For 7 crystals of space group P6/mmm I calculated the density and volume per atom with PBE+D3(BJ), running the calculations in ABINIT 10.8.3. The table lists the results. Unlike the other columns, the mean atomic mass needs no calculation beyond the formula.

| crystal | density (g/cm³) | mean atomic mass (u) | volume per atom (Å³) |
|---|---|---|---|
| As | 5.1 | 74.92 | 24.51 |
| Ti | 4.9 | 47.87 | 16.28 |
| Si | 3.2 | 28.09 | 14.45 |
| ZrB2 | 6.2 | 37.61 | 10.02 |
| HfB2 | 11.4 | 66.70 | 9.73 |
| TiB2 | 4.6 | 23.16 | 8.31 |
| CrB2 | 5.4 | 24.54 | 7.49 |

Of all the crystals here, As has the largest volume per atom (24.51 Å³) and CrB2 the smallest volume per atom (7.49 Å³). I see a tendency for crystals with a higher mean atomic mass to have a larger volume per atom too, with some exceptions.

This does not hold for HfB2 and Si: HfB2 has the higher mean atomic mass of the two, 66.70 u against 28.09 u, and still the smaller volume per atom, 9.73 Å³ against 14.45 Å³. The mean volume per atom comes to 8.89 Å³ over the 4 crystals that contain boron, and to 18.41 Å³ over all others. The volume per atom goes up and down along TiB2 8.31 Å³, ZrB2 10.02 Å³, HfB2 9.73 Å³, although only one element changes, down a group.